### Crystals that contain oxygen, calculated band gaps

The table below lists the band gaps of 9 crystals that contain oxygen, calculated with rev-vdW-DF2 in CP2K 2026.2. The crystal structures had been relaxed with r2SCAN before these calculations. Unlike the other columns, the mean atomic mass followed directly from the formula.

| crystal | structure | band gap (eV) | mean atomic mass (u) |
|---|---|---|---|
| V2O5 | P2_1/c | 1.649 | 26 |
| MgZnO2 | C2/m | 1.947 | 30 |
| NaLaZr2O6 | Pmma | 3.611 | 44 |
| I2O5 | P2_1/c | 2.483 | 48 |
| LaNbO4 | I4_1/a | 4.162 | 49 |
| In2O3 | R-3c | 1.078 | 56 |
| Te6Br2O11 | Cmcm | 2.648 | 58 |
| Ba2ZrHfO6 | Fm-3m | 3.316 | 64 |
| LaHfNO2 | Pmma | 1.196 | 73 |

Across the table, the band gap gave no clear indication of the mean atomic mass. LaNbO4 came out with the largest band gap, 4.162 eV, while In2O3 had the smallest band gap, 1.078 eV.